Using MACE with MACE-MPA-0, the formation energy and volume per atom were calculated for 9 crystals that contain tantalum, and the results are collected in the table below. Unlike the other columns, the mean atomic mass was not calculated in the runs but simply worked out from the formula.

```
crystal,mean atomic mass (u),formation energy (eV/atom),volume per atom (Å³)
TaNbO5 (P2_1/m),50.55,-2.885,14.4
KLiTaNbO6 (R3),41.59,-2.690,13.2
ZrTaPb2O6 (P4/mmm),78.26,-2.388,14.3
Ta3NbP4 (C2),94.96,-0.898,15.5
TaNbTl6Se8 (P-43m),133.24,-0.599,31.1
Ta3Si5Ge (C2),83.99,-0.429,14.7
TiTaSiGe (Pmmm),82.38,-0.325,16.0
TaNbCo2Ru2 (Imm2),98.98,-0.153,14.1
TaNbGe2 (R-3m),104.78,-0.022,17.9
```

The volume per atom and the mean atomic mass seem to follow each other: in most cases, a crystal with a larger volume per atom also has a higher mean atomic mass. TiTaSiGe and TaNbCo2Ru2 go against this tendency. TiTaSiGe has the larger volume per atom of the two (16.0 Å³ against 14.1 Å³), but its mean atomic mass (82.38 u) is lower than that of TaNbCo2Ru2 (98.98 u). The volume per atom ranges from 13.2 Å³ for KLiTaNbO6 up to 31.1 Å³ for TaNbTl6Se8.